Calculations with PET-MAD-S 1.6+D3(BJ) in UPET provided the lattice parameter b and lattice parameter c for the 7 crystals of space group P1 that contain chlorine in the following table.

```
crystal	b (Å)	c (Å)
Nb2Br3Cl5	6.890	7.222
Ti2Br3Cl5	6.288	7.415
YTaBr2Cl6	6.334	7.504
Zr2Br3Cl5	6.485	7.555
ZrHfBr3Cl5	6.482	7.558
HfTiBr5Cl3	6.375	7.636
Zr2Br5Cl3	6.509	7.682
```

The lattice parameter c ranges from 7.222 Å for Nb2Br3Cl5 to 7.682 Å for Zr2Br5Cl3. No clear connection between lattice parameter c and lattice parameter b appears in these data. A mean lattice parameter c of 7.598 Å holds for the 3 crystals that contain zirconium, against 7.444 Å for all others.